Table of minimum optical phonon frequency and isotopically pure lattice thermal conductivity at 300 K for crystals that contain indium

Using VASP 6.6.1, I obtained the minimum optical phonon frequency and isotopically pure lattice thermal conductivity at 300 K of 13 crystals that contain indium at the r2SCAN level. These calculated values are listed in the table.

<table>
<tr><th>crystal</th><th>min. optical phonon at Γ (cm⁻¹)</th><th>lattice thermal conductivity at 300 K, single isotopes (W/(m K))</th></tr>
<tr><td>GaInAg2O4 (P-3m1)</td><td>13.3</td><td>14.2</td></tr>
<tr><td>AlInBi2 (R3m)</td><td>28.9</td><td>7.7</td></tr>
<tr><td>In2SbAs (P3m1)</td><td>35.3</td><td>12.0</td></tr>
<tr><td>Ga2InSb2As (I-4m2)</td><td>41.1</td><td>11.2</td></tr>
<tr><td>Al3In2As3P2 (R3m)</td><td>42.0</td><td>22.1</td></tr>
<tr><td>Al2InBiP2 (Cm)</td><td>58.1</td><td>15.7</td></tr>
<tr><td>Al2InSbP2 (Imm2)</td><td>69.1</td><td>24.5</td></tr>
<tr><td>Al2InAsP2 (Cm)</td><td>85.0</td><td>26.2</td></tr>
<tr><td>Sc2GaInN4 (C2/m)</td><td>109.3</td><td>5.3</td></tr>
<tr><td>YScIn2N4 (P2/m)</td><td>112.1</td><td>8.5</td></tr>
<tr><td>LuInN2 (I4_1/amd)</td><td>117.7</td><td>12.7</td></tr>
<tr><td>ScIn2N3 (Immm)</td><td>132.6</td><td>13.3</td></tr>
<tr><td>Sc2AlInN4 (C2/m)</td><td>154.1</td><td>7.8</td></tr>
</table>

Knowing the isotopically pure lattice thermal conductivity at 300 K of a crystal here gives no clear indication of its minimum optical phonon frequency. I find the highest minimum optical phonon frequency for Sc2AlInN4 (154.1 cm⁻¹) and the lowest minimum optical phonon frequency for GaInAg2O4 (13.3 cm⁻¹). I find a clear difference in minimum optical phonon frequency between AlInBi2 and Sc2AlInN4, 28.9 cm⁻¹ against 154.1 cm⁻¹, even though their isotopically pure lattice thermal conductivities at 300 K are close at 7.7 W/(m K) and 7.8 W/(m K). These calculations leave open whether each crystal can be made. Some of the structures exist only on paper.